Using MACE with MACE-MPA-0, we calculated the Poisson's ratio, density and maximum zone-centre phonon frequency without LO shift of 6 crystals that contain zirconium. The results are tabulated here. Unlike the other columns, the mean atomic mass comes from the formula alone.

| crystal | structure | Poisson's ratio | density (g/cm³) | mean atomic mass (u) | max. phonon at Γ, no LO shift (cm⁻¹) |
|---|---|---|---|---|---|
| KBaZrNbO6 | F-43m | 0.2588 | 5.253 | 45.7 | 791.12 |
| ZrNb2CrN4 | Cm | 0.3247 | 7.329 | 48.1 | 494.83 |
| Ba2ZrNbO6 | Fm-3m | 0.2845 | 6.198 | 55.5 | 642.11 |
| Zr3Al2MoN2 | P3m1 | 0.2808 | 5.981 | 56.5 | 446.59 |
| Zr2HfNiSi4 | Pm | 0.3153 | 6.769 | 66.5 | 395.14 |
| Zr2Ta5NbSi4 | Cmm2 | 0.2823 | 10.587 | 107.7 | 330.09 |

Crystals with a higher density tend to have a higher Poisson's ratio as well. Compared with Zr2HfNiSi4, Zr2Ta5NbSi4 has a higher density (10.587 g/cm³ versus 6.769 g/cm³) and yet a lower Poisson's ratio (0.2823 versus 0.3153). We find the lowest Poisson's ratio for KBaZrNbO6, 0.2588, and the highest for ZrNb2CrN4, 0.3247.